For 11 point defects in crystals that contain tellurium we calculated the distance to the site's neighbours, substitution energy and change in volume per atom with rev-vdW-DF2 in Quantum ESPRESSO, and the results are in the table below.

| crystal | crystal structure | defect | mean distance to neighbours (Å) | substitution energy (eV) | change in volume (%) |
|---|---|---|---|---|---|
| GeBi2Te4 | R-3m | Br-doped, cell of 28 atoms | 3.1971 | −0.338 | 0.2 |
| WMoTe4 | P-6m2 | Ta-doped, cell of 24 atoms | 2.7725 | −0.173 | 0.2 |
| TiMoTe4 | P-6m2 | I-doped, cell of 24 atoms | 2.7678 | 0.149 | 0.2 |
| MoTe2 | P6_3/mmc | W-doped, +2% biaxial strain in the (0001) plane, cell of 24 atoms | 2.7512 | 0.587 | 0.1 |
| TiMoTe3Se | P3m1 | Br-doped, cell of 24 atoms | 2.6587 | 0.399 | 0.6 |
| Ga2TeSe | P6_3mc | Sb-doped, +0.8% biaxial strain in the (0001) plane, cell of 32 atoms | 2.6320 | 1.100 | −0.8 |
| TaMoTe2S2 | P-6m2 | Sc-doped, cell of 24 atoms | 2.5655 | −1.378 | 2.2 |
| WMoTeS3 | P3m1 | Cl-doped, cell of 24 atoms | 2.5376 | 1.006 | 0.7 |
| WMoTe2SeS | P3m1 | As-doped, cell of 24 atoms | 2.5335 | 1.313 | −1.0 |
| HfWTe3S | P3m1 | Ta-doped, cell of 24 atoms | 2.5138 | 1.191 | −1.5 |
| TiPtTe2Se2 | Pm | P-doped, cell of 24 atoms | 2.4551 | 0.870 | −3.2 |

As-doped WMoTe2SeS comes out with the highest substitution energy, at 1.313 eV, while Sc-doped TaMoTe2S2 has the lowest substitution energy, at −1.378 eV. There is a rough trend that the distance to the site's neighbours is smaller where the substitution energy is higher.

The trend breaks for I-doped TiMoTe4 and Sc-doped TaMoTe2S2. I-doped TiMoTe4 has a substitution energy of 0.149 eV and Sc-doped TaMoTe2S2 one of −1.378 eV, yet the distance to the site's neighbours is 2.7678 Å for I-doped TiMoTe4 and 2.5655 Å for Sc-doped TaMoTe2S2, so larger for I-doped TiMoTe4. Looking at the 4 crystals that contain selenium, their substitution energy averages 0.920 eV. The other crystals average 0.149 eV. These are neutral defects, with energies given for exchange of atoms with the pure elements.